Table of volume per atom, density and formation energy for crystals that contain nickel

The volume per atom, density and formation energy of 12 crystals that contain nickel are listed below. They were computed with GPAW, using PBE. Unlike the other columns, the mean atomic mass comes from the formula alone. These calculations do not show whether all of these crystals can be made. Some exist only on paper.

```
crystal,volume per atom (Å³),mean atomic mass (u),density (g/cm³),formation energy (eV/atom)
NiSi (Pnma),12.252,43,5.9,-0.498
FeCo3Ni3Pd (P4mm),11.652,64,9.2,0.006
CeNi4Ge (Cmmm),14.380,75,8.6,-0.493
NiAuSb2 (P-3m1),20.907,125,9.9,-0.168
Al3CoNiPt (P4mm),12.864,66,8.5,-0.703
In4NiCu (I422),19.507,97,8.3,-0.062
Ga3Ni2 (P-3m1),14.194,65,7.6,-0.417
NiAs (P6_3/mmc),17.341,67,6.4,-0.020
NiPt3 (Cu3Au type),14.570,161,18.3,-0.056
CoNiGe4 (P4/nmm),15.482,68,7.3,-0.165
CoNiMo2Si8 (P2/m),14.505,45,5.1,-0.198
HfNi2Si2 (I4/mmm),13.701,70,8.5,-0.754
```

The table shows a link between the two properties. A higher mean atomic mass mostly comes with a larger volume per atom. CeNi4Ge and NiAs go against this tendency. The mean atomic mass of CeNi4Ge is higher, 75 u against 67 u. Yet its volume per atom is smaller, 14.380 Å³ against 17.341 Å³.